### Computed band gaps for crystals that contain lithium

Using FLEUR and PBEsol, we obtained the band gaps of 9 crystals that contain lithium, listed in the table that follows. All structures were taken from an earlier relaxation with LDA. The mean atomic mass in the table is not a calculated quantity. It follows directly from the chemical formula.

| crystal | mean atomic mass (u) | band gap (eV) |
|---|---|---|
| Li2O (Pn-3m) | 10.0 | 2.8 |
| LiSi2N3 (Cmc2_1) | 17.5 | 5.0 |
| LiBeAs (P4/nmm) | 30.3 | 0.9 |
| Li2Zn2AsP (P-4m2) | 41.8 | 0.8 |
| LiInO (P4/mmm) | 45.9 | 0.0 |
| LiAgS (Cmcm) | 49.0 | 1.4 |
| LiZnAs (half-Heusler) | 49.1 | 0.9 |
| Li2AgSn (Heusler) | 60.1 | 0.0 |
| Li2Bi2Se3S (Imm2) | 87.6 | 0.5 |

Crystals with a higher mean atomic mass tend to have a smaller band gap, though not necessarily without exceptions. Compare LiAgS and Li2Zn2AsP. LiAgS has the higher mean atomic mass, 49.0 u against 41.8 u, yet the band gap of LiAgS, at 1.4 eV, is larger than the 0.8 eV of Li2Zn2AsP. A second exception is LiZnAs, which has a higher mean atomic mass than LiInO (49.1 u against 45.9 u), yet its band gap is larger than that of LiInO (0.9 eV against 0.0 eV).